The table below lists the electron affinity, ionisation energy, mean nearest-neighbour distance and minimum direct gap of 7 sheets that contain bismuth, calculated with revTPSS in VASP.

```
crystal    electron affinity (eV)  ionisation energy (eV)  mean nearest-neighbour distance (Å)  minimum direct gap (eV)
Bi2Se3                        5.0                     6.1                                 2.90                     1.36
Ge2Bi2Se5                     4.9                     5.6                                 2.83                     0.80
PbBi2Te4                      4.4                     5.5                                 3.13                     1.35
Ge2Bi2S5                      5.2                     5.9                                 2.72                     0.81
Ge2Bi2Te5                     4.1                     5.1                                 3.01                     1.02
GeBi2Te4                      4.2                     5.2                                 3.02                     1.25
Bi2Te3                        4.4                     5.5                                 3.10                     1.38
```

Looking at the minimum direct gap, Ge2Bi2Se5 is at the low end of the table with 0.80 eV and Bi2Te3 at the high end with 1.38 eV. Crystals with a larger minimum direct gap mostly have a larger mean nearest-neighbour distance as well. Bi2Se3 and GeBi2Te4 go against this: Bi2Se3 has a minimum direct gap of 1.36 eV and GeBi2Te4 one of 1.25 eV, but the mean nearest-neighbour distance is 2.90 Å for Bi2Se3 and 3.02 Å for GeBi2Te4, so that of Bi2Se3 is smaller.